Below are the distance to the site's neighbours and change in volume per atom of 11 point defects in crystals that contain cadmium. All values come from calculations with MACE-MPA-0 in MACE 0.3.16.

| crystal | crystal structure | defect | mean distance to neighbours (Å) | change in volume (%) |
|---|---|---|---|---|
| Cd4Te2SeS | R3m | Br-doped, cell of 32 atoms | 3.0080 | -0.2 |
| CdHg5Te6 | P1 | 16.7% Bi | 2.9958 | -0.8 |
| Mg3Zn2CdS6 | P3m1 | 5.56% I | 2.9008 | 1.9 |
| CdTe | zinc blende | Sb-doped, cell of 32 atoms | 2.7986 | 0.0 |
| ZnCd4Te4Se | I-4m2 | Ga-doped, cell of 50 atoms | 2.7228 | -0.6 |
| Zn2Cd5S7 | R3m | 14.3% As | 2.6765 | 1.5 |
| Al8CdCu3 | Cmmm | Ag-doped, cell of 24 atoms | 2.6450 | 2.4 |
| ZnCdGe2P4 | I-4 | Au-doped, cell of 32 atoms | 2.4519 | -1.6 |
| CdS | I-4m2 | 6.25% Mn, +2% biaxial strain in the (001) plane | 2.4430 | -0.9 |
| MgCdS2 | P3m1 | Cu-doped, cell of 36 atoms | 2.3416 | -1.5 |
| MgCdSn2O6 | R3 | In-doped, cell of 40 atoms | 2.2015 | 0.8 |

Of the crystals in the table, Br-doped Cd4Te2SeS has the largest distance to the site's neighbours (3.0080 Å) and In-doped MgCdSn2O6 has the smallest distance to the site's neighbours (2.2015 Å). No clear connection between the distance to the site's neighbours and the change in volume per atom can be read from this table. A mean distance to the site's neighbours of 2.8813 Å is found for the 4 crystals that contain tellurium, against 2.5229 Å for the remaining ones.